**Crystals that contain vanadium: formation energy, density and mean nearest-neighbour distance**

This table covers 9 crystals that contain vanadium. Their formation energy, density and mean nearest-neighbour distance were calculated in VASP 6.6.1 at the r2SCAN level. Mean atomic masses come from the chemical formulas, not from the calculations.

| crystal | mean atomic mass (u) | formation energy (eV/atom) | density (g/cm³) | mean nearest-neighbour distance (Å) |
|---|---|---|---|---|
| V3Pd (Cu3Au type) | 64.8 | 0.023 | 7.79 | 2.6928 |
| VPt (P4/mmm) | 123.0 | -0.615 | 14.55 | 2.6865 |
| TaNbV2Ni12 (Fmm2) | 67.5 | -0.252 | 9.76 | 2.4596 |
| V4FeS8 (F-43m) | 39.7 | -1.061 | 3.69 | 2.3008 |
| V5W2N7 (P-6m2) | 51.5 | -1.079 | 9.41 | 2.0890 |
| NbVC2 (P-6) | 42.0 | -0.097 | 6.38 | 2.0643 |
| NaVMnF6 (P4_2nm) | 27.0 | -3.110 | 3.54 | 1.9922 |
| Hf2NbVO8 (I-4) | 52.4 | -3.340 | 8.18 | 1.9545 |
| HfV3O8 (C222) | 38.3 | -2.890 | 5.52 | 1.9185 |

Of all entries, V3Pd has the largest mean nearest-neighbour distance, at 2.6928 Å, and HfV3O8 the smallest, at 1.9185 Å. As the formation energy rises, the mean nearest-neighbour distance mostly rises too, though not in every case. Despite a formation energy of -0.097 eV/atom, higher than the -0.615 eV/atom of VPt, NbVC2 has a mean nearest-neighbour distance of 2.0643 Å, which is smaller than the 2.6865 Å of VPt.